### Crystals that contain lead, with maximum zone-centre phonon frequency without LO shift and formation energy

Calculated maximum zone-centre phonon frequency without LO shift and formation energy are tabulated for 8 crystals that contain lead. Calculations were done with MACE-MPA-0 in MACE.

\begin{tabular}{lrr}
\hline
crystal & max. phonon at Γ, no LO shift (cm⁻¹) & formation energy (eV/atom) \\
\hline
ZrHfPb2O6 (Fm-3m) & 799.7 & -2.62 \\
Zr2SnPb3O9 (Pm) & 686.9 & -2.24 \\
Y2SnPbO6 (R-3) & 595.4 & -2.53 \\
SrPb3O4 (I4mm) & 440.0 & -1.58 \\
CaPbO2 (Pmma) & 295.3 & -2.04 \\
Fe3Pb (Fm-3m) & 190.9 & 0.44 \\
PbSb2Te4 (I-4m2) & 109.4 & -0.13 \\
AgAuPb3 (C2) & 106.8 & 0.01 \\
\hline
\end{tabular}

Where the formation energy is higher, the maximum zone-centre phonon frequency without LO shift is usually lower. The trend is not followed by Zr2SnPb3O9 and Y2SnPbO6. The formation energy of Zr2SnPb3O9 is higher (-2.24 eV/atom, against -2.53 eV/atom for Y2SnPbO6), while the maximum zone-centre phonon frequency without LO shift of Zr2SnPb3O9, at 686.9 cm⁻¹, is higher than the 595.4 cm⁻¹ of Y2SnPbO6. The formation energy ranges from -2.62 eV/atom for ZrHfPb2O6 to 0.44 eV/atom for Fe3Pb.